## Films with (111) faces: density of states near the Fermi level and work function

Listed below are the density of states near the Fermi level and work function of 11 films with (111) faces. All values were calculated with r2SCAN using VASP 6.6.1. Relaxation of the crystal structures had been carried out with PBEsol in advance.

```json
[
  {"crystal": "Nb(111)", "crystal structure": "–", "film": "8 Å, Nb at the surface", "DOS within 0.2 eV of the Fermi level (states/eV per atom)": 1.256, "work function (eV)": 3.721},
  {"crystal": "Fe3Pt(111)", "crystal structure": "Cu3Au type", "film": "6.4 Å", "DOS within 0.2 eV of the Fermi level (states/eV per atom)": 1.051, "work function (eV)": 4.927},
  {"crystal": "Ta3Cu(111)", "crystal structure": "Cu3Au type", "film": "7.0 Å", "DOS within 0.2 eV of the Fermi level (states/eV per atom)": 0.954, "work function (eV)": 4.673},
  {"crystal": "NiSi2(111)", "crystal structure": "fluorite", "film": "18.7 Å", "DOS within 0.2 eV of the Fermi level (states/eV per atom)": 0.285, "work function (eV)": 4.678},
  {"crystal": "Nb7Mo2(111)", "crystal structure": "–", "film": "8 Å, Mo at the surface", "DOS within 0.2 eV of the Fermi level (states/eV per atom)": 0.936, "work function (eV)": 4.183},
  {"crystal": "Ru3Sb(111)", "crystal structure": "Cu3Au type", "film": "4.5 Å", "DOS within 0.2 eV of the Fermi level (states/eV per atom)": 1.500, "work function (eV)": 4.375},
  {"crystal": "HfIr3(111)", "crystal structure": "Cu3Au type", "film": "6.8 Å", "DOS within 0.2 eV of the Fermi level (states/eV per atom)": 0.988, "work function (eV)": 4.917},
  {"crystal": "Au(111)", "crystal structure": "–", "film": "13 Å, Au at the surface", "DOS within 0.2 eV of the Fermi level (states/eV per atom)": 0.246, "work function (eV)": 4.950},
  {"crystal": "Ti2Al3Pt3(111)", "crystal structure": "–", "film": "9 Å, Pt at the surface", "DOS within 0.2 eV of the Fermi level (states/eV per atom)": 0.632, "work function (eV)": 4.358},
  {"crystal": "Ni(111)", "crystal structure": "fcc", "film": "10.0 Å", "DOS within 0.2 eV of the Fermi level (states/eV per atom)": 1.071, "work function (eV)": 4.875},
  {"crystal": "W(111)", "crystal structure": "Pm-3n", "film": "8.4 Å", "DOS within 0.2 eV of the Fermi level (states/eV per atom)": 0.823, "work function (eV)": 4.417}
]
```

Sorting by the work function does not bring the density of states near the Fermi level into any recognisable order. Fe3Pt(111) and Au(111) have nearly the same work function (4.927 eV and 4.950 eV), but their density of states near the Fermi level differs clearly (1.051 states/eV per atom and 0.246 states/eV per atom).